Maximum atomic spin moment and maximum gap near the Fermi level of point defects in crystals that contain oxygen

For each of 11 point defects in crystals that contain oxygen, the table gives maximum atomic spin moment and maximum gap near the Fermi level. These are LDA results obtained with SIESTA 5.4.2. The calculations use structures relaxed earlier with PBEsol.

```
crystal,crystal structure,defect,max. spin moment of an atom (μB),max. gap near the Fermi level (eV)
Ba2SrTi3O9,P4mm,"O vacancy (site 4 of 6), cell of 29 atoms",0.001,1.8
SnC3O8,C2,"Ga-doped, cell of 24 atoms",0.311,1.7
CaCdO2,P-4m2,"Ca vacancy, cell of 31 atoms",0.345,1.3
Sr2GeO4,Ama2,"F-doped, cell of 42 atoms",0.367,1.7
SiO2,C2,25% Sb,0.397,3.5
ZnGa2O4,spinel,"Zn vacancy, cell of 27 atoms",0.408,2.5
GeO2,P3_221,"F interstitial, cell of 28 atoms",0.525,2.2
ZrHfO4,I-4m2,"Zr vacancy, cell of 29 atoms",0.585,3.7
HfSnO4,Cmmm,"Hf vacancy, cell of 23 atoms",0.714,2.3
HfSiO4,I4_1/amd,"Re-doped, cell of 48 atoms",0.719,2.3
Cs2NiO2,I4/mmm,"Ga-doped, cell of 25 atoms",1.052,0.8
```

For these crystals, maximum gap near the Fermi level and maximum atomic spin moment are not related in any evident way. The mean maximum gap near the Fermi level is 2.8 eV among the 3 crystals that contain hafnium and 1.9 eV among the others.